Calculated distance to the site's neighbours, gap between filled and empty levels and maximum atomic spin moment for point defects in crystals that contain silicon

For 11 point defects in crystals that contain silicon, distance to the site's neighbours, gap between filled and empty levels and maximum atomic spin moment were calculated with LDA, using VASP 6.6.1. The results are collected below.

| crystal | crystal structure | defect | mean distance to neighbours (Å) | gap between filled and empty levels (eV) | max. spin moment of an atom (μB) |
|---|---|---|---|---|---|
| Ag2SiTeO6 | R3 | Bi-doped, cell of 40 atoms | 2.30 | 0.000 | 0.11 |
| Mg2SiGeO6 | R3 | In-doped, cell of 40 atoms | 2.09 | 0.000 | 0.08 |
| Zr2SiGeO8 | I-4 | V-doped, cell of 24 atoms | 2.09 | 0.157 | 0.94 |
| MgZnSi2O6 | R3 | Sb-doped, cell of 40 atoms | 2.08 | 0.000 | 0.23 |
| Mg2SiGeN4 | Pc | C-doped, cell of 32 atoms | 2.02 | 0.192 | 0.31 |
| Si2GeO6 | C2 | Sb-doped, cell of 36 atoms | 1.96 | 0.445 | 0.23 |
| Si3N4 | I-43d | Ga-doped, cell of 28 atoms | 1.89 | 0.000 | 0.07 |
| Si3Ge3N8 | C2 | Ga-doped, cell of 28 atoms | 1.88 | 0.000 | 0.07 |
| Si9Ge3N16 | P1 | C-doped, cell of 28 atoms | 1.82 | 0.490 | 0.34 |
| La2Si3O9 | P6_3/m | B-doped, cell of 28 atoms | 1.46 | 0.222 | 0.30 |
| SiO2 | P4_12_12 | 12.5% B | 1.45 | 0.126 | 0.19 |

In general, the maximum atomic spin moment increases with the gap between filled and empty levels, though not in every case. Sb-doped Si2GeO6 and V-doped Zr2SiGeO8 go against this. Sb-doped Si2GeO6 has the larger gap between filled and empty levels (0.445 eV against 0.157 eV), yet its maximum atomic spin moment, 0.23 μB, is smaller than that of V-doped Zr2SiGeO8, 0.94 μB.